## Calculated mean nearest-neighbour distance, effective electron mass and band gap of crystals that contain calcium

The table lists the mean nearest-neighbour distance, effective electron mass and band gap of 20 crystals that contain calcium, as calculated with PBEsol in VASP 6.6.1.

```
crystal             structure  mean nearest-neighbour distance (Å)  electron mass (mₑ)  band gap (eV)
BaCaWMoO8                 I-4                               1.9177               2.323            3.7
Ca3Ti2SnO9               Cmmm                               2.0498               1.214            2.5
CaTeO3                 P2_1/m                               2.0241               0.983            2.8
CaCl2                fluorite                               2.8712               0.771            4.7
SrCa2Ti3O9               Amm2                               2.0002               0.652            2.1
CaZrAl2O6              P4/mmm                               1.9668               0.587            1.8
CaF2                     Pnma                               2.3034               0.536            7.7
CaLiH3       cubic perovskite                               1.9371               0.458            1.1
Ca2ZrGeO6                Amm2                               1.9642               0.416            2.9
CaSiO3       cubic perovskite                               1.9354               0.383            3.9
Ca2SeS                 P4/mmm                               2.8805               0.382            2.0
Ca2NF                   P-3m1                               2.4280               0.361            1.7
Ca3MgS4                 Pm-3m                               2.7723               0.247            2.0
CaSn2PbO6              P4/mmm                               2.1838               0.244            1.6
Ca2HfPbO6              P4/mmm                               2.2101               0.232            0.8
CaCdAsI                  Pmm2                               2.7446               0.210            1.0
NaCaAs                 P4/nmm                               2.8655               0.196            1.0
Ca2MgCd3Sb4                Cm                               2.9227               0.164            0.3
Ba2Ca2BiSbS              I4mm                               2.9871               0.159            0.4
Ca3PbTe4                Pm-3m                               3.1765               0.129            1.2
```

A tendency can be seen for the band gap to be larger in crystals whose effective electron mass is larger. Ca3Ti2SnO9 and CaF2 go against this. Although the effective electron mass of Ca3Ti2SnO9 (1.214 mₑ) is larger than that of CaF2 (0.536 mₑ), a smaller band gap is obtained for Ca3Ti2SnO9: 2.5 eV against 7.7 eV. Among the listed crystals, the band gap is largest for CaF2, at 7.7 eV, and smallest for Ca2MgCd3Sb4, at 0.3 eV.